# Table of band gaps for crystals that contain cadmium

Here are 12 crystals that contain cadmium with their band gaps. The values come from PBE0 calculations run in VASP 6.6.1. Before these calculations, the structures had been relaxed with r2SCAN. Mean atomic mass comes from the formula alone, not from the calculations.

```
crystal          structure  band gap (eV)  mean atomic mass (u)
Cd3Se2S                 R3            2.3                    88
CdHgSeS              I-4m2            1.5                   106
CdCu2SnSe4           I-42m            1.2                    84
CdHgSeS               Ima2            1.5                   106
ZnCd2Hg3Te3S3           Cm            0.8                   114
HfCdO3                 R-3            5.3                    68
Zn3Cd3Te4S2             Pm            1.8                    92
Li2CdGeS4           Pmn2_1            4.2                    41
CdAg2GeS4           Pmn2_1            2.5                    66
Cd2SiGeP4              I-4            2.7                    56
Sc2CdS4                I-4            4.2                    47
CdSe           zinc blende            2.1                    96
```

The largest band gap belongs to HfCdO3 (5.3 eV), the smallest to ZnCd2Hg3Te3S3 (0.8 eV). There is a rough inverse trend. A higher mean atomic mass usually comes with a smaller band gap. This does not hold for CdSe and CdCu2SnSe4, though: the mean atomic mass of CdSe is higher (96 u compared with 84 u), yet its band gap is larger than that of CdCu2SnSe4 (2.1 eV compared with 1.2 eV). Splitting the table: 3 crystals contain mercury, and their mean band gap is 1.3 eV, against 2.9 eV for the remaining ones.